Here, 7 films that contain gallium are listed with their electron affinity, ionisation energy and band gap. Each value was computed with PW91 in VASP. The crystal structures had been relaxed with PBE before these calculations.

```json
[
  {"crystal": "Ga2O3(100)", "crystal structure": "C2/m", "film": "6.1 Å", "electron affinity (eV)": 5.1, "ionisation energy (eV)": 7.1, "band gap (eV)": 2.049},
  {"crystal": "GaAlAs2(100)", "crystal structure": "Pmn2_1", "film": "8.1 Å", "electron affinity (eV)": 3.9, "ionisation energy (eV)": 5.4, "band gap (eV)": 1.549},
  {"crystal": "GaAgSe2(110)", "crystal structure": "I-42d", "film": "8.6 Å", "electron affinity (eV)": 4.4, "ionisation energy (eV)": 5.7, "band gap (eV)": 1.294},
  {"crystal": "GaIn5P6(10-10)", "crystal structure": "P31m", "film": "6.2 Å", "electron affinity (eV)": 4.2, "ionisation energy (eV)": 5.5, "band gap (eV)": 1.226},
  {"crystal": "Ga2CS(11-20)", "crystal structure": "R3m", "film": "7.0 Å", "electron affinity (eV)": 4.3, "ionisation energy (eV)": 5.2, "band gap (eV)": 0.976},
  {"crystal": "Ga3AlAs4(010)", "crystal structure": "Cm", "film": "10.2 Å", "electron affinity (eV)": 4.2, "ionisation energy (eV)": 5.1, "band gap (eV)": 0.844},
  {"crystal": "GaInSbAs(11-20)", "crystal structure": "R3m", "film": "8.8 Å", "electron affinity (eV)": 4.0, "ionisation energy (eV)": 4.8, "band gap (eV)": 0.775}
]
```

The largest electron affinity in the table belongs to Ga2O3(100) (5.1 eV). The smallest electron affinity belongs to GaAlAs2(100) (3.9 eV). The columns for ionisation energy and electron affinity show a trend. The electron affinity mostly increases as the ionisation energy increases.

The trend does not hold for GaAlAs2(100) and Ga3AlAs4(010). GaAlAs2(100) has an ionisation energy of 5.4 eV, while Ga3AlAs4(010) has 5.1 eV. However, GaAlAs2(100) has an electron affinity of 3.9 eV, which is smaller than the 4.2 eV of Ga3AlAs4(010). A mean electron affinity of 4.0 eV is found for the 3 crystals that contain arsenic. The remaining crystals give a mean of 4.5 eV.